**Table of surface energy, band gap and mean nearest-neighbour distance for films with (010) faces that contain oxygen**

For each of 7 films with (010) faces that contain oxygen the table gives surface energy, band gap and mean nearest-neighbour distance from PBEsol calculations run in CP2K 2026.2.

\begin{tabular}{lrrrrr}
\hline
crystal & crystal structure & film & surface energy (J/m²) & band gap (eV) & mean nearest-neighbour distance (Å) \\
\hline
HfSiO4(010) & Cmmm & 13.0 Å & 1.4 & 1.6 & 1.8476 \\
VRuO4(010) & Cmmm & 13.1 Å & 0.8 & 0.0 & 1.8559 \\
Ta2O5(010) & Cmmm & 19.7 Å & 0.8 & 1.0 & 1.9199 \\
GeSnO4(010) & Cmmm & 13.3 Å & 1.1 & 0.6 & 1.9575 \\
LaTaO4(010) & P2/c & 17.0 Å & 0.7 & 3.9 & 1.9827 \\
HfSnO4(010) & P2\_1/m & 3.5 Å & 1.2 & 2.4 & 1.9877 \\
Sr2PdO3(010) & Immm & 6.0 Å & 1.2 & 0.0 & 2.1850 \\
\hline
\end{tabular}

Here the surface energy gives no clear indication of the band gap.